**Crystals that contain tantalum: computed formation energies**

Below are the formation energies of 11 crystals that contain tantalum. These were computed, not measured. We used PBE as run in GPAW. The mean atomic mass was not a result of the calculations. It followed from the formula.

```
crystal             formation energy (eV/atom)  mean atomic mass (u)
TaNbWC3 (P-62c)                        -0.0594                  82.3
Ta5CrN6 (P-31m)                        -0.8204                  86.7
TaVO5 (C2/m)                           -2.4261                  44.6
Ta2Se3 (P2_1/m)                        -0.7402                 119.8
TaW3O8 (Cmmm)                          -2.0227                  71.7
TiTa3Si4 (Fmmm)                        -0.3125                  87.9
Hf2TiTaO8 (P2/m)                       -3.0933                  59.5
TaNbS5 (Pmm2)                          -0.6210                  62.0
Cs2TaAsP (Immm)                        -0.0110                 110.5
TaFePb2O6 (P4/mmm)                     -1.7243                  74.7
ZrTa3Si2 (Pmc2_1)                      -0.6019                 115.0
```

Cs2TaAsP had the highest formation energy in the table, -0.0110 eV/atom. Hf2TiTaO8 had the lowest, -3.0933 eV/atom. A higher mean atomic mass generally went with a higher formation energy. This was a tendency, not a strict rule. The tendency failed for Ta2Se3 and TaNbWC3. Ta2Se3 had a higher mean atomic mass (119.8 u against 82.3 u). But its formation energy of -0.7402 eV/atom was lower than the -0.0594 eV/atom of TaNbWC3.